## Table: transverse speed of sound, longitudinal speed of sound, Young's modulus and volume per atom, crystals of space group C2/m that contain sulfur

The table lists transverse speed of sound, longitudinal speed of sound, Young's modulus and volume per atom for 16 crystals of space group C2/m that contain sulfur, all calculated with PET-OMat-S in UPET.

```
crystal     transverse speed of sound (km/s)  longitudinal speed of sound (km/s)  Young's modulus (GPa)  volume per atom (Å³)
Mg5SeS4                                4.059                               6.789                  119.1                  18.4
Ca5SeS4                                3.615                               5.994                   89.5                  24.0
Co2NiS4                                3.025                               5.769                  123.0                  14.1
LiFeS2                                 2.981                               5.818                   86.6                  14.3
Nb5Te2S2                               2.847                               5.004                  151.8                  19.5
NaLiS2                                 2.838                               4.844                   40.5                  19.2
LiZr2S4                                2.732                               4.664                   67.6                  20.6
Co2NiSn2S2                             2.554                               4.649                  118.6                  16.0
K2BiSbS4                               2.363                               4.106                   57.3                  27.2
ZnCuS2                                 2.098                               4.380                   55.9                  17.1
MnCdS2                                 2.014                               4.487                   55.5                  19.3
Pb5TeS4                                1.827                               3.245                   63.4                  28.7
Pb3Se2S                                1.754                               3.200                   61.2                  29.0
CdPb5S6                                1.748                               3.416                   57.5                  26.1
Ag2SnPbS4                              1.627                               3.564                   46.8                  21.5
CsLi2AuS2                              1.246                               2.237                   13.7                  32.6
```

In crystals whose volume per atom is larger, the longitudinal speed of sound is mostly lower. Against the trend, Ca5SeS4 has a longitudinal speed of sound of 5.994 km/s, higher than the 4.380 km/s of ZnCuS2, even though its volume per atom of 24.0 Å³ is larger than the 17.1 Å³ of ZnCuS2. Of all entries, CsLi2AuS2 shows the largest volume per atom (32.6 Å³) and Co2NiS4 the smallest (14.1 Å³). Taking only the 4 crystals that contain lead gives a mean volume per atom of 26.3 Å³. All other entries give 20.2 Å³.

These calculations do not show whether all of these crystals can be made. Some exist only on paper.